The table lists 7 films with (10-10) faces together with their band gap, electron affinity, mean nearest-neighbour distance and ionisation energy. All values were calculated with LDA in SIESTA.

```
crystal,crystal structure,film,band gap (eV),electron affinity (eV),mean nearest-neighbour distance (Å),ionisation energy (eV)
K2BrCl(10-10),R-3m,7.6 Å,2.818,2.1,2.9418,4.9
MgZnSe2(10-10),P6_3mc,3.6 Å,2.681,3.3,2.4039,6.0
Al2S3(10-10),R-3c,5.2 Å,2.655,3.8,2.1976,6.5
AlP(10-10),wurtzite,10.0 Å,1.708,4.0,2.3171,5.7
InP(10-10),wurtzite,14.6 Å,0.973,4.3,2.5091,5.2
ZnSe(10-10),–,"10 Å, Se at the surface",1.807,4.3,2.4119,6.1
ZnO(10-10),wurtzite,5.6 Å,1.534,4.8,1.8679,6.3
```

On the whole, a larger band gap goes with a smaller electron affinity in this table. A few crystals may not follow this. ZnSe(10-10) and AlP(10-10) go against this tendency. ZnSe(10-10) has the larger band gap of the two (1.807 eV and 1.708 eV), but its electron affinity of 4.3 eV is larger than that of AlP(10-10), which is 4.0 eV. Of all the crystals here, K2BrCl(10-10) has the largest band gap, with 2.818 eV. The smallest band gap is found for InP(10-10), with 0.973 eV.